# Crystals that contain arsenic: calculated band gap and effective electron mass

For each of 8 crystals that contain arsenic, the workflow calculated the band gap and effective electron mass with PBE+D3(BJ), using SIESTA. The results are collected in the following table. The geometries entering the workflow had already been relaxed using PBE, not the method of the property calculations.

```
crystal     structure  band gap (eV)  electron mass (mₑ)
Ga7As6P           R3m            0.4                0.03
AlIn5AsP5          P1            0.8                0.07
Al2Ga3As4P        R3m            0.8                0.07
AlGa2As2P        P3m1            0.9                0.08
Al4InAs2P3        R3m            1.4                0.35
Al3In3AsP5         P1            1.5                0.23
Zn2As2O7         C2/m            1.8                0.27
Al5InAsP5          R3            1.9                0.34
```

In general, a larger effective electron mass goes along with a larger band gap in these crystals, with some exceptions. The tendency does not hold for Al4InAs2P3 and Zn2As2O7. Here the crystal with the larger effective electron mass is Al4InAs2P3 (0.35 mₑ against 0.27 mₑ), but the band gap of Al4InAs2P3 (1.4 eV) is smaller than that of Zn2As2O7 (1.8 eV). If the crystals that contain gallium are taken separately, their 3 values of band gap average 0.7 eV, whereas the others average 1.5 eV.